Point defects in crystals that contain yttrium: computed density of states near the Fermi level and distance to the site's neighbours

The following table holds the density of states near the Fermi level and distance to the site's neighbours of 16 point defects in crystals that contain yttrium. All values come from calculations with PBEsol in VASP 6.6.1.

| crystal | crystal structure | defect | DOS within 0.4 eV of the Fermi level (states/eV per atom) | mean distance to neighbours (Å) |
|---|---|---|---|---|
| Y3TiO6 | P-62m | 16.7% P | 0.0 | 2.2514 |
| YAl3 | P6_3/mmc | Si-doped, cell of 24 atoms | 0.3 | 2.9837 |
| YAl2Ge2 | P-3m1 | As-doped, cell of 30 atoms | 0.3 | 2.5668 |
| YTaSi2 | Pmc2_1 | 25% Hf | 0.4 | 2.8101 |
| YRu2Si2 | I4/mmm | Zr-doped, cell of 25 atoms | 0.5 | 3.1753 |
| YNi2Si2 | I4/mmm | Sb-doped, cell of 25 atoms | 0.6 | 2.5099 |
| YRu3B2 | P6/mmm | 16.7% P | 0.6 | 2.2922 |
| Ba2YCu3O8 | P4/mmm | 12.5% S | 0.6 | 2.3426 |
| YCu | CsCl type | 12.5% La | 0.8 | 3.0538 |
| YCl | – | 25% S, sheet | 0.9 | 2.5812 |
| YOs2 | P6_3/mmc | Gd-doped, cell of 36 atoms | 0.9 | 3.1425 |
| YMg2 | P6_3/mmc | 25% Sr | 1.0 | 3.6344 |
| Y2CoRu3 | R-3m | 25% Hf | 1.1 | 3.0385 |
| YNi5 | P6/mmm | 10% Fe | 1.1 | 2.3904 |
| YCo4B | P6/mmm | La-doped, cell of 36 atoms | 1.1 | 3.1094 |
| YCo5 | P6/mmm | 3.33% Zn | 1.4 | 2.4222 |

The density of states near the Fermi level is highest for YCo5 with 3.33% Zn, at 1.4 states/eV per atom, and lowest for Y3TiO6 with 16.7% P, at 0.0 states/eV per atom. The distance to the site's neighbours does not follow the density of states near the Fermi level in any clear way across these crystals. For the 3 crystals that contain cobalt, the mean density of states near the Fermi level is 1.2 states/eV per atom, compared with 0.6 states/eV per atom for the rest.